## Crystals that contain cadmium and their effective electron mass and band gap

Below are 12 crystals that contain cadmium. For each, the effective electron mass and band gap are given. The values come from HSE06 calculations in VASP 6.6.1. These calculations do not show whether all of these crystals can be made. Some exist only on paper.

| crystal | electron mass (mₑ) | band gap (eV) |
|---|---|---|
| CdAu2SnS4 (I-42m) | 0.1 | 0.31 |
| GaCdSbSe (R3m) | 0.1 | 0.89 |
| BeCdGe2As4 (I-4) | 0.2 | 1.05 |
| AlCdAgTe3 (Cm) | 0.1 | 1.28 |
| AlCd2CuTe4 (I-42m) | 0.1 | 1.79 |
| AlCdNO (Pmc2_1) | 0.3 | 1.95 |
| MgCd3Se4 (P-43m) | 0.1 | 2.00 |
| CdSnO3 (R3c) | 0.2 | 2.51 |
| HfCd4SiO8 (P2/m) | 0.3 | 2.73 |
| Cd2CuAg3I8 (C2) | 0.3 | 2.80 |
| CdTiO3 (I4/mcm) | 0.3 | 3.25 |
| CsCdF3 (cubic perovskite) | 0.4 | 5.33 |

The band gap ranges from 0.31 eV for CdAu2SnS4 to 5.33 eV for CsCdF3. The band gap and the effective electron mass tend to rise together. A larger band gap usually comes with a larger effective electron mass.

Compare MgCd3Se4 and BeCdGe2As4. The band gap of MgCd3Se4 is larger: 2.00 eV against 1.05 eV. But its effective electron mass is smaller: 0.1 mₑ against 0.2 mₑ. The tendency also fails for CdSnO3 compared with AlCdNO. CdSnO3 has the larger band gap (2.51 eV against 1.95 eV). Its effective electron mass is nevertheless smaller (0.2 mₑ against 0.3 mₑ).